**Density, lattice parameter a and band gap for a set of crystals of space group I4_1/a that contain oxygen**

The following table gathers 15 crystals of space group I4_1/a that contain oxygen, together with their density, lattice parameter a and band gap as calculated at the PBEsol level in VASP 6.6.1. The band gaps from PBEsol are usually smaller than measured band gaps.

```
crystal	density (g/cm³)	a (Å)	band gap (eV)
KClO4	2.56	5.246	5.53
BaWO4	6.48	5.614	4.61
LaNbO4	5.94	5.368	4.13
ThGeO4	8.08	5.143	4.09
SrMoO4	4.75	5.390	3.69
TaAlO4	7.87	4.773	3.55
NaTcO4	3.72	5.328	2.94
MoPbO4	6.92	5.429	2.53
CaTeO4	4.94	5.254	2.04
InAsO4	6.42	4.856	1.36
ZnNi2O4	6.03	5.780	0.00
CaNi2O4	4.94	5.612	0.00
WSbO4	8.07	5.234	0.00
AgIO4	6.10	5.285	0.00
TiNbO4	5.61	4.909	0.00
```

The band gap and the density do not appear to be related in any clear way for these crystals.